# Maximum gap near the Fermi level and maximum atomic spin moment of point defects in crystals that contain magnesium

Here are 15 point defects in crystals that contain magnesium. The maximum gap near the Fermi level and maximum atomic spin moment in each row come from PBE calculations run in SIESTA 5.4.2. Structure relaxation was done separately, with PBEsol.

| crystal | crystal structure | defect | max. gap near the Fermi level (eV) | max. spin moment of an atom (μB) |
|---|---|---|---|---|
| Mg5ZnO6 | C2/m | 6.67% Au | 1.108 | 0.44 |
| MgGa2O4 | R3m | Mg vacancy (4-fold site), cell of 27 atoms | 1.772 | 0.55 |
| Mg3GaInO6 | R3m | P-doped, cell of 33 atoms | 1.282 | 0.63 |
| MgFeF4 | Cmmm | Mg vacancy, cell of 23 atoms | 0.959 | 3.99 |
| MgZnO2 | Cmmm | Zn vacancy, cell of 31 atoms | 2.217 | 0.38 |
| Mg3Al2O6 | R3m | Ag-doped, cell of 44 atoms | 2.265 | 0.34 |
| MgCd3S4 | R3m | Cu-doped, cell of 32 atoms | 1.379 | 0.32 |
| Mg2SiGeN4 | P2_1 | Fe-doped, cell of 32 atoms | 0.616 | 3.02 |
| Mg3Zn2CdO6 | P3m1 | 4.17% N | 1.004 | 0.48 |
| MgZnCdO3 | P3m1 | N-doped, cell of 36 atoms | 0.332 | 0.60 |
| MgSnO3 | R-3 | Mg vacancy, cell of 39 atoms | 2.500 | 0.33 |
| Mg3B2O6 | Pnnm | H interstitial, cell of 45 atoms | 2.954 | 0.27 |
| Mg3Zn2O5 | R-3m | Mg vacancy (site 2 of 2), cell of 39 atoms | 2.881 | 0.21 |
| MgZnSi2N4 | Pc | C-doped, cell of 32 atoms | 2.731 | 0.49 |
| MgZnSe2 | P3m1 | H interstitial, cell of 37 atoms | 1.033 | 0.40 |

The maximum atomic spin moment ranges from 0.21 μB for the Mg vacancy in Mg3Zn2O5 up to 3.99 μB for the Mg vacancy in MgFeF4. Crystals with a larger maximum atomic spin moment mostly have a smaller maximum gap near the Fermi level. Compare C-doped MgZnSi2N4 and Cu-doped MgCd3S4. The maximum atomic spin moment of C-doped MgZnSi2N4 is larger, 0.49 μB against 0.32 μB, but its maximum gap near the Fermi level is larger: 2.731 eV against 1.379 eV. Of the crystals here, 10 contain oxygen. The maximum atomic spin moment averages 0.42 μB among them and 1.64 μB among the rest.